For 6 crystals of space group Cm, the table gives the densities of states near the Fermi level that GPAW 26.7.0 yields at the r2SCAN level. The column for mean atomic mass follows directly from each formula and involves no calculation of the crystal.

```
crystal	mean atomic mass (u)	DOS within 0.2 eV of the Fermi level (states/eV per atom)
Al4AsN3	28.11	0.02
VMo2Si5Ge	50.66	0.33
NbMo2Si5Ge	55.32	0.30
TaMo2Si5Ge	65.10	0.29
W4MoN5	90.13	0.51
LaAl2GaSb4	93.70	0.06
```

Across the table, the density of states near the Fermi level gives no clear guide to the mean atomic mass. In VMo2Si5Ge 0.33 states/eV per atom, NbMo2Si5Ge 0.30 states/eV per atom, TaMo2Si5Ge 0.29 states/eV per atom, each step down the group lowers the density of states near the Fermi level.

Calculations of this kind do not show whether all of these crystals can be made, and some of them exist only on paper.